This page gives calculated mean nearest-neighbour distance and band gap for 6 sheets that contain indium. The calculations were done in GPAW at the SCAN level.

| crystal | mean nearest-neighbour distance (Å) | band gap (eV) |
|---|---|---|
| InCuTe2 | 2.7758 | 0.946 |
| InBiSe3 | 2.7894 | 1.329 |
| InBiS3 | 2.6636 | 1.704 |
| InBiTe3 | 2.9961 | 0.620 |
| InSnBiSe4 | 2.8458 | 0.887 |
| In2SeS | 2.5830 | 2.032 |

On the whole, the band gap and the mean nearest-neighbour distance move in opposite directions: a larger band gap tends to come with a smaller mean nearest-neighbour distance. The trend breaks for InBiSe3 and InCuTe2. InBiSe3 has a band gap of 1.329 eV and InCuTe2 one of 0.946 eV, yet the mean nearest-neighbour distance is 2.7894 Å for InBiSe3 and 2.7758 Å for InCuTe2, so larger for InBiSe3. The largest band gap in the table belongs to In2SeS (2.032 eV), the smallest band gap to InBiTe3 (0.620 eV).